A comparison of density, Debye temperature and shear modulus across crystals of space group P-3m1

The following table gives calculated values of density, Debye temperature and shear modulus for 8 crystals of space group P-3m1. All values were obtained with PBEsol in Quantum ESPRESSO.

```json
[
  {"crystal": "Y3Mg2Tl", "density (g/cm³)": 5.5, "elastic Debye temperature (K)": 252.88, "shear modulus (GPa)": 28.24},
  {"crystal": "Be2CdN2", "density (g/cm³)": 5.9, "elastic Debye temperature (K)": 561.61, "shear modulus (GPa)": 72.00},
  {"crystal": "ZnCd2F6", "density (g/cm³)": 6.1, "elastic Debye temperature (K)": 281.63, "shear modulus (GPa)": 22.60},
  {"crystal": "Y3Cu2Au", "density (g/cm³)": 7.8, "elastic Debye temperature (K)": 262.41, "shear modulus (GPa)": 36.86},
  {"crystal": "Be2AlRh3", "density (g/cm³)": 8.6, "elastic Debye temperature (K)": 541.77, "shear modulus (GPa)": 116.08},
  {"crystal": "Zn2Cu3Pd", "density (g/cm³)": 9.4, "elastic Debye temperature (K)": 277.07, "shear modulus (GPa)": 34.47},
  {"crystal": "HfNbC2", "density (g/cm³)": 10.0, "elastic Debye temperature (K)": 563.53, "shear modulus (GPa)": 154.71},
  {"crystal": "WMoC2", "density (g/cm³)": 12.2, "elastic Debye temperature (K)": 677.78, "shear modulus (GPa)": 244.43}
]
```

The shear modulus and the Debye temperature rise together in most cases, though not in every pair of crystals. Y3Cu2Au departs from this tendency. Its shear modulus is higher than that of ZnCd2F6 (36.86 GPa against 22.60 GPa), yet its Debye temperature is lower (262.41 K against 281.63 K). Within this set, the highest shear modulus belongs to WMoC2 (244.43 GPa), while the lowest shear modulus is found for ZnCd2F6 (22.60 GPa).